For 14 crystals that contain copper, the following table gives the densities of states near the Fermi level as calculated with r2SCAN+SOC in VASP. The atomic positions and cell shapes were relaxed in advance, using r2SCAN. The mean atomic mass is included for reference and follows from the formula alone.

```
crystal,structure,mean atomic mass (u),DOS within 0.2 eV of the Fermi level (states/eV per atom)
CuAgSn,I4mm,96.71,0.285
InCu4Au,F-43m,94.33,0.366
AlCu2Pt,Heusler,87.29,0.307
AlCu2W,P4/mmm,84.48,0.228
InCu4Ag,F-43m,79.48,0.363
AlCu2Ru,Heusler,63.79,0.585
AlCu2Mo,P4/mmm,62.51,0.266
Ni2Cu7,P-31m,62.47,0.499
NbAlCu2,P4/mmm,61.75,0.585
ZrAlCu2,Heusler,61.32,0.292
CoCu,CsCl type,61.24,0.898
MnAlCu2,Heusler,52.25,0.312
SrCu2O3,Cmmm,43.78,0.305
CaCuO2,P4/mmm,33.91,0.174
```

The mean atomic mass does not follow the density of states near the Fermi level in any obvious way across this set of crystals.